**Results for crystals of space group R-3c: band gap and density**

The following table covers 10 crystals of space group R-3c. It shows their calculated band gap and density, obtained with PBE in SIESTA 5.4.2. The mean atomic mass is not a calculated result. It follows directly from the formula of each crystal.

```
crystal   band gap (eV)  density (g/cm³)  mean atomic mass (u)
Lu2O3               4.0             9.42                 79.59
LaInO3              2.7             6.83                 60.35
TaAgO3              1.9             8.97                 67.36
IrF3                1.0             8.23                 62.30
PtPb4O6             0.3             9.87                101.81
CuAu2Sn3            0.0            10.03                135.60
TaCu5               0.0            10.60                 83.11
Au2PdSn3            0.0            10.43                142.75
Cu5Mo               0.0             9.04                 68.95
Cu5W                0.0            10.94                 83.60
```

Compare TaAgO3 with Cu5Mo. With a density of 8.97 g/cm³ and 9.04 g/cm³, the two are close. With a band gap of 1.9 eV and 0.0 eV, they are not. Sorting the rows by density reveals a pattern. Crystals whose density is higher tend to have a band gap that is smaller, though not in every case.

Not every pair fits. Compare Lu2O3 (density 9.42 g/cm³, band gap 4.0 eV) with IrF3 (density 8.23 g/cm³, band gap 1.0 eV). The density is higher for Lu2O3, and yet the band gap is larger. It helps to look at a subset. Among the crystals, 4 contain oxygen. Their mean band gap is 2.2 eV, against 0.2 eV for the remaining ones.